# Results for crystals that contain germanium: Poisson's ratio, elastic constant C11 and volume per atom

Below are calculated values for 9 crystals that contain germanium. The table gives the Poisson's ratio, elastic constant C11 and volume per atom, computed with PET-OMat-S in UPET 0.3.1.

| crystal | Poisson's ratio | C11 (GPa) | volume per atom (Å³) |
|---|---|---|---|
| Zr2SiGeS2 (P-4m2) | 0.21 | 225.4 | 17.5 |
| Ge3Pb (P6_3mc) | 0.27 | 75.0 | 28.7 |
| ZrCo6Si2Ge4 (P-6m2) | 0.26 | 300.0 | 12.9 |
| ZnAu2GeTe4 (I-4) | 0.33 | 60.4 | 31.0 |
| HfNiGe (half-Heusler) | 0.25 | 252.3 | 16.7 |
| Ac2ZnGe (Heusler) | 0.29 | 67.9 | 29.5 |
| TaMoSi3Ge (P4mm) | 0.20 | 290.2 | 14.6 |
| Fe6PtGe (P4/mmm) | 0.35 | 185.2 | 12.5 |
| Ge4SnC (P3m1) | 0.30 | 86.4 | 21.8 |

The Poisson's ratio and the elastic constant C11 tend to move in opposite directions. A higher Poisson's ratio usually comes with a lower elastic constant C11. Compare Fe6PtGe with Ac2ZnGe. The Poisson's ratio is 0.35 for Fe6PtGe and 0.29 for Ac2ZnGe. The elastic constant C11 is 185.2 GPa for Fe6PtGe and 67.9 GPa for Ac2ZnGe, so it is higher for the crystal with the higher Poisson's ratio. The mean Poisson's ratio is 0.22 for the 3 crystals that contain silicon, and 0.30 for the others. Of all crystals in the table, Fe6PtGe has the highest Poisson's ratio and TaMoSi3Ge the lowest.